Minimum direct gap and effective electron mass across a set of crystals of three elements

Calculations with TPSS in VASP provide the minimum direct gap and effective electron mass of the 8 crystals of three elements gathered in the table below. All structures had first been relaxed with PBE, and the present calculations were carried out on these relaxed structures. Unlike the other columns, the mean atomic mass requires no calculation of this kind, since it is fixed by the formula alone.

```
crystal,structure,minimum direct gap (eV),electron mass (mₑ),mean atomic mass (u)
HfGeO4,P-4m2,1.09,0.2,52.5
La4Hf3O12,R-3,4.43,1.7,67.5
SrZrO3,cubic perovskite,3.78,0.5,45.4
CdPbTe2,P3m1,1.42,0.3,143.7
MoTe2O9,Cmmm,1.45,0.4,41.3
Li3PSe4,I-42m,2.04,1.1,46.0
Si14GeSn,P-4m2,0.39,0.3,36.5
Cs2SnI6,Fm-3m,0.39,0.3,127.3
```

Of the crystals listed, La4Hf3O12 has the largest effective electron mass, 1.7 mₑ, and HfGeO4 the smallest, at 0.2 mₑ. The minimum direct gap and the effective electron mass tend to go together: where the minimum direct gap is larger, the effective electron mass is mostly larger as well. A departure from this tendency is seen for HfGeO4 and Si14GeSn. Of the two, HfGeO4 has the larger minimum direct gap, 1.09 eV compared with 0.39 eV, whereas its effective electron mass, 0.2 mₑ, is smaller than the 0.3 mₑ of Si14GeSn.